### Calculated maximum atomic spin moment and distance to the site's neighbours for a set of point defects in crystals that contain silicon

The table below collects the maximum atomic spin moment and distance to the site's neighbours of 10 point defects in crystals that contain silicon, all of which were calculated at the r2SCAN+D4 level with the unnamed plane-wave code.

```
crystal      crystal structure                      defect  max. spin moment of an atom (μB)  mean distance to neighbours (Å)
ZnAg2SiS4                   Pc  In-doped, cell of 32 atoms                               0.2                           2.6275
ZnAg2SiTe4                 I-4  Bi-doped, cell of 40 atoms                               0.1                           2.9418
Mg2SiO4                  P-3m1   N-doped, cell of 42 atoms                               0.5                           1.6740
SiC                        R3m                    14.3% Bi                               0.5                           2.4207
BaSi2                     Pnma                    6.25% Cl                               0.1                           3.1412
Si2CO6                      C2   N-doped, cell of 54 atoms                               0.3                           1.5453
SiS2                     I-42d  Bi-doped, cell of 48 atoms                               0.1                           2.5791
SiSe2                     Ibam  Sb-doped, cell of 48 atoms                               0.2                           2.6156
CdCuAgSiTe4                I-4  Bi-doped, cell of 40 atoms                               0.1                           2.9452
SiN2                      Pa-3  Cl-doped, cell of 48 atoms                               0.3                           2.0887
```

At one end of the range of distances to the site's neighbours stands BaSi2 with 6.25% Cl with 3.1412 Å, at the other N-doped Si2CO6 with 1.5453 Å. In most of these crystals a larger distance to the site's neighbours is matched by a smaller maximum atomic spin moment, although this holds as a tendency rather than a rule. One departure from the trend concerns In-doped ZnAg2SiS4 and Bi-doped SiS2. Although the distance to the site's neighbours of In-doped ZnAg2SiS4 is larger, at 2.6275 Å compared with 2.5791 Å, its maximum atomic spin moment is larger, 0.2 μB against 0.1 μB. Those 3 crystals in the table that contain silver show a mean distance to the site's neighbours of 2.8382 Å, the rest one of 2.2949 Å.